**Calculated mean nearest-neighbour distance, elastic constant C44 and shear modulus of crystals that contain germanium**

The mean nearest-neighbour distance, elastic constant C44 and shear modulus reported here for 17 crystals that contain germanium are calculated values. They were obtained with SevenNet, using SevenNet-l3i5.

| crystal | mean nearest-neighbour distance (Å) | C44 (GPa) | shear modulus (GPa) |
|---|---|---|---|
| GeSnSe2 (P4/mmm) | 2.94 | 16.38 | 28.4 |
| Sr4Al3GaGe4 (P-6m2) | 2.81 | 20.21 | 22.8 |
| Ge3Sb4 (P31c) | 2.70 | 6.43 | 6.4 |
| MoSiGe (P4/mmm) | 2.65 | 85.72 | 75.7 |
| NiRuGe2 (P4/mmm) | 2.57 | 21.10 | 21.5 |
| SiGe2Pb (P-4m2) | 2.53 | 22.08 | 19.8 |
| YCu2SiGe (I4mm) | 2.52 | 52.61 | 46.7 |
| GdFeCoGe2 (I-4m2) | 2.50 | 54.76 | 48.6 |
| VFeNiGe (F-43m) | 2.49 | 90.55 | 37.7 |
| NiPtGe (P6_3/mmc) | 2.49 | 24.14 | 32.9 |
| MgBeGe2As4 (I-4) | 2.38 | 25.50 | 19.7 |
| AlCo4Ge (P-6m2) | 2.37 | 35.31 | 61.2 |
| Co3PtSi3Ge (R3) | 2.37 | 42.58 | 45.5 |
| Co3NiSi3Ge (R3) | 2.35 | 57.47 | 62.5 |
| MgZnSiGeP4 (I-4) | 2.32 | 37.76 | 29.1 |
| GeSnO4 (P-42_1m) | 1.95 | 100.32 | 100.5 |
| Mn2GeO4 (spinel) | 1.93 | 62.29 | 52.1 |

In general, a higher shear modulus is accompanied by a higher elastic constant C44. An exception to this trend is AlCo4Ge: its shear modulus is higher than that of VFeNiGe (61.2 GPa vs 37.7 GPa), yet its elastic constant C44 is lower (35.31 GPa vs 90.55 GPa).